### Computed elastic constant C11, density and elastic constant C12 for a set of crystals that contain rhenium

I calculated the elastic constant C11, density and elastic constant C12 of 8 crystals that contain rhenium with PBEsol, using the unnamed code, and the values are collected below.

| crystal | C11 (GPa) | density (g/cm³) | C12 (GPa) |
|---|---|---|---|
| NaInRe2O8 (I-4) | 35 | 5.644 | 15.3 |
| CsRe2P2 (I4/mmm) | 111 | 8.631 | 137.2 |
| Sr2VReS6 (Fm-3m) | 123 | 5.001 | 75.4 |
| TiTaRe2 (P4mm) | 407 | 16.210 | 198.9 |
| NbRe2 (CdI2 type) | 488 | 16.679 | 225.8 |
| TaRe2 (CdI2 type) | 526 | 19.789 | 241.1 |
| Re3W (P4/mmm) | 566 | 20.667 | 217.5 |
| Re2W3 (R-3m) | 568 | 20.089 | 261.3 |

- Re2W3 has the highest elastic constant C11 in the table (568 GPa), and NaInRe2O8 has the lowest elastic constant C11 (35 GPa).
- Crystals with a higher elastic constant C12 mostly have a higher elastic constant C11 as well.
- Compared with Sr2VReS6, CsRe2P2 has a higher elastic constant C12 (137.2 GPa against 75.4 GPa) and still an elastic constant C11 that is lower (111 GPa against 123 GPa).